Crystals that contain lead compared by volume per atom, minimum optical phonon frequency and maximum zone-centre phonon frequency without LO shift

Below are 15 crystals that contain lead with their volume per atom, minimum optical phonon frequency and maximum zone-centre phonon frequency without LO shift, all computed with PET-OMAD-S using UPET.

| crystal | structure | volume per atom (Å³) | min. optical phonon at Γ (cm⁻¹) | max. phonon at Γ, no LO shift (cm⁻¹) |
|---|---|---|---|---|
| La2CdPb | Amm2 | 31.713 | 46.25 | 129.7 |
| Ge2SnPb3 | P3m1 | 33.624 | 16.34 | 196.7 |
| Cd2Pb6Se5S3 | Pm | 25.769 | 25.94 | 199.7 |
| SnPb4Te2S3 | I4mm | 28.336 | -30.62 | 202.8 |
| Mg2PbPBr3 | P4/mmm | 26.017 | 14.63 | 219.6 |
| MgPb4Se2S3 | Cm | 25.185 | 39.04 | 224.2 |
| CdPb2SeS2 | P3m1 | 24.474 | 46.72 | 227.1 |
| CdSnPb3S5 | I4mm | 24.287 | -59.86 | 262.0 |
| ZnPbSeS | Pmm2 | 25.030 | -97.69 | 320.5 |
| CaAl2SiPb | P3m1 | 23.646 | 65.39 | 320.6 |
| MgPb2S3 | Pmn2_1 | 23.966 | 23.35 | 350.7 |
| SiPbAs2 | I-42d | 24.639 | 22.58 | 392.3 |
| SiPbO3 | cubic perovskite | 10.191 | 133.86 | 538.2 |
| HfPbO3 | P4mm | 14.040 | -54.32 | 542.6 |
| SrTi2PbO6 | P4/mmm | 11.910 | -123.76 | 769.7 |

The volume per atom ranges from 10.191 Å³ for SiPbO3 to 33.624 Å³ for Ge2SnPb3. On the whole, the volume per atom is smaller for crystals whose maximum zone-centre phonon frequency without LO shift is higher. An exception: ZnPbSeS has a higher maximum zone-centre phonon frequency without LO shift than CdPb2SeS2 (320.5 cm⁻¹ against 227.1 cm⁻¹), yet its volume per atom is larger (25.030 Å³ against 24.474 Å³). Mean volume per atom: 12.047 Å³ for the 3 crystals that contain oxygen, 26.390 Å³ for the remaining ones.

A negative frequency in this table stands for an imaginary frequency, so the structure is not stable in this form.